For 14 silicon interstitials the defect formation energy and maximum shift of a host atom were computed with PET-OMat-S, using UPET, and the results are listed below.

| crystal | crystal structure | defect | defect formation energy (eV) | max. shift of a host atom (Å) |
|---|---|---|---|---|
| SiC | P3m1 | Si interstitial, cell of 41 atoms | 8.2 | 0.2 |
| TiSi | Pnma | Si interstitial, cell of 33 atoms | 5.2 | 0.3 |
| NiSi2 | fluorite | Si interstitial, cell of 25 atoms | 4.0 | 0.3 |
| PdPtSi2 | P2_1/m | Si interstitial, cell of 33 atoms | 3.8 | 0.4 |
| Si3Ge | P2/m | Si interstitial, cell of 33 atoms | 3.7 | 1.5 |
| Si5Ge3 | Pm | Si interstitial, cell of 33 atoms | 3.5 | 0.2 |
| Si3Ge4Sn | P-4m2 | Si interstitial, cell of 33 atoms | 3.0 | 0.2 |
| Si14GePb | P-42m | Si interstitial, cell of 33 atoms | 2.8 | 2.2 |
| Si13Sn | R3m | Si interstitial, cell of 43 atoms | 2.7 | 1.4 |
| Sr3CaSi8 | R32 | Si interstitial, cell of 25 atoms | 2.2 | 1.3 |
| Pt2Si | I4/mmm | Si interstitial, cell of 25 atoms | 2.1 | 0.1 |
| Mg6SiGe2 | Immm | Si interstitial, cell of 37 atoms | 2.1 | 0.1 |
| HfTaSi2 | R-3m | Si interstitial, cell of 29 atoms | 1.7 | 1.1 |
| PdPtSi | half-Heusler | Si interstitial, cell of 25 atoms | 1.5 | 0.1 |

Comparing the defect formation energy with the maximum shift of a host atom across the table, no obvious trend shows up. The 3 crystals that contain platinum have a mean maximum shift of a host atom of 0.2 Å, while the rest average 0.8 Å.

Atoms are exchanged with the pure elements in these defect energies, and all defects are neutral.